I calculated the volume per atom and density of 9 crystals of space group P-6m2 that contain phosphorus with PET-OMAD-S in UPET. The results are in the table. Do not count the mean atomic mass among the results. You can work it out from the formula.

```
crystal    volume per atom (Å³)  mean atomic mass (u)  density (g/cm³)
Ba2Cu2AsP                23.468                    85            5.987
Y2TlP3                   22.711                    79            5.790
Y2InP3                   21.993                    64            4.852
Y2GaP3                   20.554                    57            4.584
Y2AlP3                   20.353                    50            4.048
CdGeAs4P2                18.859                    68            6.017
Al4PS3N                  16.696                    28            2.753
Ta2AsP                   16.262                   117           11.941
Ni2AsP                   13.041                    56            7.108
```

A rough rule holds in this set. A higher mean atomic mass tends to come with a higher density. Treat it as a tendency only. Here is a case that breaks the rule. Y2TlP3 has a mean atomic mass of 79 u, Ni2AsP one of 56 u. So the mean atomic mass is higher for Y2TlP3. Its density is 5.790 g/cm³, though, and that is lower than 7.108 g/cm³ for Ni2AsP. Compare Y2TlP3 and Ni2AsP. The atoms of Y2TlP3 are heavier, yet Y2TlP3 is less dense. The volume per atom settles it: 22.711 Å³ for Y2TlP3, 13.041 Å³ for Ni2AsP. In this table, 4 crystals contain arsenic. Their mean density is 7.763 g/cm³. The remaining crystals average 4.405 g/cm³. Start with the extremes. Ta2AsP has the highest density in the table, at 11.941 g/cm³. Al4PS3N has the lowest, at 2.753 g/cm³. Here is a simple series: Y2AlP3 4.048 g/cm³, Y2GaP3 4.584 g/cm³, Y2InP3 4.852 g/cm³, Y2TlP3 5.790 g/cm³. Going down the group, the density increases every time.